Calculated mean nearest-neighbour distance and density for crystals that contain arsenic

Collected here are 8 crystals that contain arsenic together with their mean nearest-neighbour distance and density, as calculated in GPAW with PBE+D3. The mean atomic mass listed here follows from the formula and is not an outcome of the calculations.

| crystal | structure | mean nearest-neighbour distance (Å) | mean atomic mass (u) | density (g/cm³) |
|---|---|---|---|---|
| In2AsP | P-4m2 | 2.5892 | 83.88 | 5.1 |
| In4SbAs2P | Pm | 2.6343 | 95.23 | 5.4 |
| In2AsP | P3m1 | 2.5863 | 83.88 | 5.1 |
| GaAlAs2 | P-4m2 | 2.4709 | 61.64 | 4.4 |
| Al3AsPN | P3m1 | 2.1550 | 33.47 | 3.1 |
| AlGaIn2As4 | Pmm2 | 2.5273 | 78.25 | 5.0 |
| Ga2AsP | P2_1/m | 2.3849 | 61.34 | 4.6 |
| ZnSiAs2 | I-42d | 2.3948 | 60.83 | 4.7 |

The mean nearest-neighbour distance ranges from 2.1550 Å for Al3AsPN up to 2.6343 Å for In4SbAs2P. The mean atomic mass and the mean nearest-neighbour distance largely go together: a higher mean atomic mass usually comes with a larger mean nearest-neighbour distance. One exception is Ga2AsP, which has a higher mean atomic mass than ZnSiAs2 (61.34 u against 60.83 u) but a smaller mean nearest-neighbour distance (2.3849 Å against 2.3948 Å).